### Calculated formation energy and effective electron mass for crystals of space group I-42m

The table below lists the calculated formation energy and effective electron mass of 9 crystals of space group I-42m. All values were obtained with PBE in CP2K.

| crystal | formation energy (eV/atom) | electron mass (mₑ) |
|---|---|---|
| MgZn3Se4 | -0.845 | 0.110 |
| Al4SbAs3 | -0.411 | 0.145 |
| Li2ZnSnS4 | -0.893 | 0.261 |
| SrCaSn2O6 | -2.056 | 0.274 |
| YAl2BiO6 | -2.575 | 0.293 |
| LuYGa2O6 | -2.512 | 0.509 |
| Li3PTe4 | -0.503 | 0.594 |
| LaYAl2O6 | -3.240 | 0.595 |
| BaSrZr2O6 | -3.286 | 0.673 |

As a rule, though not without exceptions, the formation energy falls as the effective electron mass rises. One departure from the rule concerns Li3PTe4 and SrCaSn2O6. Although Li3PTe4 has the larger effective electron mass (0.594 mₑ, compared with 0.274 mₑ), its formation energy of -0.503 eV/atom is higher than the -2.056 eV/atom of SrCaSn2O6. For the 5 members of the table that contain oxygen, the mean effective electron mass comes to 0.469 mₑ. The other crystals reach a mean of 0.277 mₑ.